Calculated minimum direct gaps of crystals that contain magnesium

Using r2SCAN as implemented in the unnamed plane-wave code, we computed the minimum direct gaps of 13 crystals that contain magnesium. The table below summarizes these values. The crystal structures used here had been relaxed beforehand with a different method, PBE. The mean atomic mass listed here is fixed by the formula and is therefore not an outcome of the calculations.

```
crystal	structure	mean atomic mass (u)	minimum direct gap (eV)
MgHgS2	Cm	72.25	1.3
Mg2ZrSnS6	R3	45.09	1.4
Mg2Zn3SnSe3S3	P31m	58.05	1.5
Mg2ZrTiS6	R3	38.01	1.6
Mg4Bi2O9	P-3c1	43.94	1.6
Mg3CdO4	P3m1	31.17	1.6
CaMg2HgO4	R3m	44.16	1.7
Mg3CdGe4O8	Pm	37.74	1.8
CaMg2HgS4	R3m	52.19	2.0
Mg4V2O9	P-3c1	22.87	2.3
MgTiO3	R-3	24.03	4.0
Mg2ZnO3	Immm	27.00	4.1
SrMgO2	Pnma	35.98	4.2
```

Among these crystals, SrMgO2 has the largest minimum direct gap at 4.2 eV, while MgHgS2 has the smallest at 1.3 eV. In general, the mean atomic mass is lower where the minimum direct gap is larger, although the trend is not strict.

The trend does not hold for CaMg2HgS4 and Mg2ZrTiS6. Although the minimum direct gap of CaMg2HgS4, 2.0 eV, is larger than that of Mg2ZrTiS6, 1.6 eV, its mean atomic mass is higher, at 52.19 u against 38.01 u. Another case that runs against the trend involves SrMgO2 and Mg4V2O9. Although the minimum direct gap of SrMgO2 is larger (4.2 eV versus 2.3 eV), its mean atomic mass (35.98 u) is higher than that of Mg4V2O9 (22.87 u). The mean minimum direct gap is 1.6 eV among the 5 crystals that contain sulfur and 2.7 eV among the rest.